# Electronic permittivity, density, static permittivity and minimum optical phonon frequency of crystals that contain rubidium

The electronic permittivity, density, static permittivity and minimum optical phonon frequency given here for 9 crystals that contain rubidium came from PBE calculations run in Quantum ESPRESSO.

```
crystal,structure,electronic relative permittivity,density (g/cm³),static relative permittivity,min. optical phonon at Γ (cm⁻¹)
Rb2TiCl6,Fm-3m,3.0,2.7,8.8,23.11
RbNaHI,P4mm,2.8,2.8,8.4,33.64
RbMgScN2,P-4m2,4.8,3.0,12.6,41.77
RbF,P6_3/mmc,1.9,3.0,5.0,59.89
RbAlF4,P4/mbm,2.0,3.6,7.6,36.06
Rb2SnF6,P-3m1,2.1,4.1,8.8,29.98
RbIO3,R3m,3.4,4.3,8.3,65.47
RbCdF3,cubic perovskite,2.4,4.6,16.2,55.07
RbZnF3,cubic perovskite,2.5,4.7,9.1,111.77
```

The density ranged from 2.7 g/cm³ for Rb2TiCl6 to 4.7 g/cm³ for RbZnF3. In most pairs of crystals, the one with the higher minimum optical phonon frequency also had the higher density. RbMgScN2 and Rb2SnF6 did not fit this. The minimum optical phonon frequency of RbMgScN2 was higher (41.77 cm⁻¹ against 29.98 cm⁻¹), but its density, 3.0 g/cm³, was lower than the 4.1 g/cm³ of Rb2SnF6. The mean density was 4.0 g/cm³ for the 5 crystals that contain fluorine and 3.2 g/cm³ for the rest.